Films that contain phosphorus, computed ionisation energy, electron affinity and minimum direct gap

Calculations with PBEsol+D3(BJ) in SIESTA were carried out for 8 films that contain phosphorus. The table gives the resulting ionisation energy, electron affinity and minimum direct gap. Prior to these calculations, all structures had been relaxed using PBEsol.

```
crystal,crystal structure,film,ionisation energy (eV),electron affinity (eV),minimum direct gap (eV)
AlP(11-20),wurtzite,17.4 Å,5.502,3.79,1.72
In5As2P3(11-20),R3m,8.4 Å,5.069,3.84,1.23
GaIn2P3(100),I-4m2,8.1 Å,5.076,3.94,1.43
Ga3As2P(100),Pmn2_1,7.9 Å,5.021,3.96,1.28
Ga2InSb2P(100),I-4m2,8.5 Å,4.355,4.17,0.18
In5Sb3AsP(11-20),R3m,6.7 Å,4.722,4.41,0.54
GaInP2(100),Pmn2_1,6.0 Å,5.307,4.70,0.61
Ga2AsP(11-20),R3m,5.9 Å,5.105,4.88,0.48
```

AlP(11-20) shows the largest minimum direct gap, 1.72 eV, whereas Ga2InSb2P(100) shows the smallest, 0.18 eV. The minimum direct gap and the electron affinity tend to move in opposite directions: where the minimum direct gap is larger, the electron affinity is mostly smaller. GaInP2(100) and Ga2InSb2P(100) run against this tendency. GaInP2(100) has the larger minimum direct gap of the two (0.61 eV against 0.18 eV), yet its electron affinity is larger (4.70 eV against 4.17 eV).